We run PBEsol calculations in VASP on 11 crystals that contain oxygen and collect their band gap, formation energy and effective electron mass in the table below.

```
crystal,band gap (eV),formation energy (eV/atom),electron mass (mₑ)
SrSn2PbO6 (I-42m),1.5,-1.92,0.4
CsKNb2O6 (P4/mmm),1.4,-2.52,0.4
Zr3SnO8 (R-3),3.3,-2.98,0.8
BaTiAl2O6 (P2_1/m),1.6,-2.84,1.0
LaSc2BiO6 (I-42m),2.2,-2.96,0.4
KHf2AsO6 (Amm2),3.3,-2.68,1.1
K2PbO3 (Cmcm),1.1,-1.28,0.4
MgTa2O6 (P4_2/mnm),2.9,-2.96,1.7
Rb2PbO3 (Cmcm),1.3,-1.28,0.4
Na2TaNO6 (R32),1.2,-1.38,2.0
TaAl2SbO8 (P2),3.2,-2.62,0.7
```

For Zr3SnO8 we find a formation energy of −2.98 eV/atom and a band gap of 3.3 eV. For LaSc2BiO6 the formation energy is about the same, −2.96 eV/atom, but the band gap is clearly different, 2.2 eV. When the formation energy goes up, the band gap mostly goes down. KHf2AsO6 breaks this: its formation energy is −2.68 eV/atom against −2.96 eV/atom for LaSc2BiO6, so it has the higher formation energy, yet its band gap of 3.3 eV is larger than the 2.2 eV of LaSc2BiO6.

The band gaps we calculate with PBEsol are usually smaller than the measured ones.